Table of lattice parameters a for crystals of space group P4/nmm that contain arsenic

With LDA in CP2K, the lattice parameters a were calculated for 8 crystals of space group P4/nmm that contain arsenic, and the table collects the results. The mean atomic mass comes from the formula, not from the calculations.

| crystal | mean atomic mass (u) | a (Å) |
|---|---|---|
| NaMgAs | 41 | 4.337 |
| KMgAs | 46 | 4.471 |
| NaMnAs | 51 | 3.976 |
| ScCuAs2 | 65 | 3.731 |
| YCuAs2 | 76 | 3.834 |
| FeAgAs | 80 | 3.808 |
| LaCuAs2 | 88 | 3.956 |
| InAs | 95 | 4.533 |

At the extremes of lattice parameter a stand InAs with 4.533 Å and ScCuAs2 with 3.731 Å. In this table, the lattice parameter a and the mean atomic mass show no clear connection.

NaMnAs and LaCuAs2 have nearly the same lattice parameter a, 3.976 Å and 3.956 Å, but clearly different values of mean atomic mass, 51 u and 88 u. A mean lattice parameter a of 3.840 Å holds for the 3 crystals that contain copper, and one of 4.225 Å for the others. The series ScCuAs2 3.731 Å, YCuAs2 3.834 Å, LaCuAs2 3.956 Å changes one element down a group, and the lattice parameter a increases at each step.